Tabulated band gaps of crystals that contain titanium

Calculations with PBE+U in VASP provided the band gaps of 17 crystals that contain titanium, which are listed in the table below. The structures were taken from an earlier relaxation with PBE. The mean atomic mass requires no calculation, since it is determined by the formula alone.

```
crystal            structure  band gap (eV)  mean atomic mass (u)
ZrTiO2                   P-6            0.0                    43
HfTi2VO8                Pmmm            1.5                    38
SrHfTiSnO6             F-43m            2.7                    53
Ti2NbO6                P-3m1            0.0                    32
Hf2Ti3O10               R-3m            2.2                    44
Sr2TiIrO6             P4/mcc            0.0                    51
ZrTiO4                P2_1/m            3.4                    34
BaTiO3      cubic perovskite            2.2                    47
ZrHfTi2O8                 Pm            3.4                    41
SrTiO3      cubic perovskite            2.3                    37
BaSrZrTiO6              Pmmm            2.6                    46
Sr2ZrTiO6             P4/mmm            2.7                    41
TiSn3O8                 Immm            1.8                    44
La2MgTiO6                R-3            3.7                    45
BaSc2TiO6                R32            2.2                    37
ZrHfTi2O8               Pmmm            2.4                    41
TiO2                I4_1/amd            2.5                    27
```

No clear trend connects the mean atomic mass with the band gap among these crystals. Calculations such as these cannot establish that every crystal here can be made, and some of the crystals exist only on paper.